Using VASP 6.6.1 with AM05+U, the mean nearest-neighbour distances were calculated for 8 crystals that contain lead, and the table below gives the values. No calculation is needed for the mean atomic mass, which is given by the formula.

```
crystal             mean atomic mass (u)  mean nearest-neighbour distance (Å)
Ti4Pb2O9F2 (C2/m)                   46.3                               2.0118
Ti4Pb2ClO9F (Cm)                    47.3                               2.0271
ZrTiPb2O6 (Pmm2)                    64.9                               2.0557
SrTi2PbO6 (Pmm2)                    48.7                               2.0706
BaTi2PbO6 (Pmm2)                    53.6                               2.0888
ZrTiPb2O6 (P4/mmm)                  64.9                               2.1493
Zn2Pb2SeS3 (P3m1)                   90.0                               2.4994
Sr3PbO4 (Pm-3m)                     66.8                               2.5788
```

- On the whole, a higher mean atomic mass goes with a larger mean nearest-neighbour distance in this table.
- An exception to the tendency is found in ZrTiPb2O6 (Pmm2) and BaTi2PbO6, where the mean atomic mass is higher for ZrTiPb2O6 (Pmm2) (64.9 u versus 53.6 u) while the mean nearest-neighbour distance of ZrTiPb2O6 (Pmm2) is smaller (2.0557 Å versus 2.0888 Å).
- At one end of the range lies Sr3PbO4, with a mean nearest-neighbour distance of 2.5788 Å. At the other lies Ti4Pb2O9F2, with 2.0118 Å.